Take 13 films that contain gallium. Their ionisation energy and band gap, as listed below, were obtained from PBEsol calculations in VASP.

| crystal | crystal structure | film | ionisation energy (eV) | band gap (eV) |
|---|---|---|---|---|
| GaInAsN(11-20) | P3m1 | 7.2 Å | 4.67 | 0.294 |
| Ga5SbAs4(100) | Imm2 | 8.2 Å | 4.87 | 0.864 |
| GaInSb2(100) | Pmn2_1 | 6.7 Å | 4.91 | 0.519 |
| Ga3InAs4(010) | Cm | 10.2 Å | 5.05 | 1.037 |
| GaInCu2O4(10-10) | P-3m1 | 13.6 Å | 5.09 | 0.390 |
| GaAs(11-20) | wurtzite | 10.0 Å | 5.11 | 1.170 |
| GaCuSeS(11-20) | P3m1 | 3.9 Å | 5.40 | 1.716 |
| Ga3AsP2(110) | Cmc2_1 | 3.8 Å | 5.70 | 2.031 |
| GaN(110) | zinc blende | 11.3 Å | 5.82 | 1.557 |
| Al3Ga2InN6(010) | Cm | 14.4 Å | 6.08 | 2.135 |
| AlGa3O6(100) | – | 12 Å, Al at the surface | 6.78 | 2.547 |
| ScGaO3(11-20) | R3c | 10.3 Å | 6.95 | 3.158 |
| NbGaO4(001) | P2/c | 9.9 Å | 6.96 | 2.567 |

- In the table, ScGaO3(11-20) has the largest band gap. That value is 3.158 eV. At the other end sits GaInAsN(11-20), with 0.294 eV.
- The band gap and the ionisation energy tend to move together. A larger band gap usually comes with a higher ionisation energy. There can be exceptions.
- Ga5SbAs4(100) and GaInCu2O4(10-10) break the pattern. The band gap of Ga5SbAs4(100) is larger: 0.864 eV against 0.390 eV. But its ionisation energy is lower: 4.87 eV against 5.09 eV.
- Group the crystals. The 5 that contain indium have a mean band gap of 0.875 eV. The remaining ones have a mean of 1.951 eV.